# Calculated mean nearest-neighbour distance, minimum direct gap and effective hole mass of crystals of space group P-1

This section collects mean nearest-neighbour distance, minimum direct gap and effective hole mass for 9 crystals of space group P-1. The values are results of rVV10 calculations carried out with the unnamed plane-wave code. Only the mean atomic mass is not a calculated quantity here. It is fixed by the formula.

| crystal | mean atomic mass (u) | mean nearest-neighbour distance (Å) | minimum direct gap (eV) | hole mass (mₑ) |
|---|---|---|---|---|
| H27SeC17 | 6.90 | 1.1388 | 2.4 | 2.8 |
| TeH5C9ClO | 17.19 | 1.2978 | 0.8 | 2.6 |
| H27C17S | 5.85 | 1.1352 | 2.5 | 3.2 |
| LiCoH4O4 | 13.39 | 1.1935 | 1.2 | 5.6 |
| H2Se6C7 | 37.33 | 1.5095 | 0.9 | 1.2 |
| TeH5C5N3 | 16.77 | 1.2196 | 1.1 | 2.1 |
| H2C7O6 | 12.14 | 1.2831 | 2.0 | 1.9 |
| PTeH2C8F3 | 20.91 | 1.3767 | 1.1 | 1.4 |
| In2SiS3 | 58.98 | 2.4001 | 1.7 | 0.6 |

The mean nearest-neighbour distance ranges from 1.1352 Å for H27C17S to 2.4001 Å for In2SiS3. When the crystals are compared pairwise, the one with the higher mean atomic mass mostly has the larger mean nearest-neighbour distance too. Against this trend, LiCoH4O4 has a higher mean atomic mass than H2C7O6 (13.39 u versus 12.14 u), and still the mean nearest-neighbour distance of LiCoH4O4 is smaller: 1.1935 Å against 1.2831 Å.